We calculated the band gap, electron affinity and ionisation energy of 6 films with (11-20) faces with WC, using GPAW 26.7.0, and list them in the following table. Before the property calculations, each structure was relaxed with HSE06.

\begin{tabular}{lrrrrr}
\hline
crystal & crystal structure & film & band gap (eV) & electron affinity (eV) & ionisation energy (eV) \\
\hline
GaSiO3(11-20) & P-31m & 7.0 Å & 3.19 & 4.07 & 7.257 \\
GaBiTeO6(11-20) & P312 & 10.4 Å & 2.19 & 4.75 & 6.950 \\
CsIBr2(11-20) & R-3m & 6.4 Å & 2.11 & 4.10 & 6.211 \\
AlBPN(11-20) & P3m1 & 4.7 Å & 1.39 & 4.03 & 5.418 \\
MgZn2P2(11-20) & P-3m1 & 5.9 Å & 0.59 & 4.38 & 4.972 \\
MgSnPbSe3(11-20) & P3m1 & 6.2 Å & 0.49 & 4.14 & 4.631 \\
\hline
\end{tabular}

No crystal changes place when the sort key switches from band gap to ionisation energy. MgSnPbSe3(11-20) sits at the bottom of the band gap range with 0.49 eV, and GaSiO3(11-20) at the top with 3.19 eV.